**Computed Sommerfeld coefficient and quasiparticle mass enhancement of crystals of space group I4/mmm**

We look at 7 crystals of space group I4/mmm in this table. The Sommerfeld coefficient and quasiparticle mass enhancement were calculated with PBEsol+DMFT, using w2dynamics. Before these calculations, the structures had been relaxed with PBEsol. DMFT describes the paramagnet at 600 K. The mean atomic mass is not a calculated result. It follows from the formula.

```
crystal  Sommerfeld coefficient γ (mJ/(K²·mol of atoms))  mean atomic mass (u)  mass enhancement
Al3Fe2                                              3.62                    39              1.45
YFe2Ge2                                             4.13                    69              1.68
Hf8Cr                                               4.38                   164              1.16
Mn8Cr                                              11.15                    55              2.09
CoPt2                                              15.30                   150              2.48
Co2Ni                                              16.40                    59              2.24
FeN                                                35.21                    35              4.06
```

Of all crystals here, FeN has the largest Sommerfeld coefficient: 35.21 mJ/(K²·mol of atoms). Al3Fe2 has the smallest Sommerfeld coefficient: 3.62 mJ/(K²·mol of atoms). Compare the quasiparticle mass enhancement with the Sommerfeld coefficient. On the whole, a larger quasiparticle mass enhancement comes with a larger Sommerfeld coefficient. Take Al3Fe2 and Hf8Cr. The quasiparticle mass enhancement of Al3Fe2 is larger, 1.45 against 1.16. But its Sommerfeld coefficient is smaller, 3.62 mJ/(K²·mol of atoms) against 4.38 mJ/(K²·mol of atoms).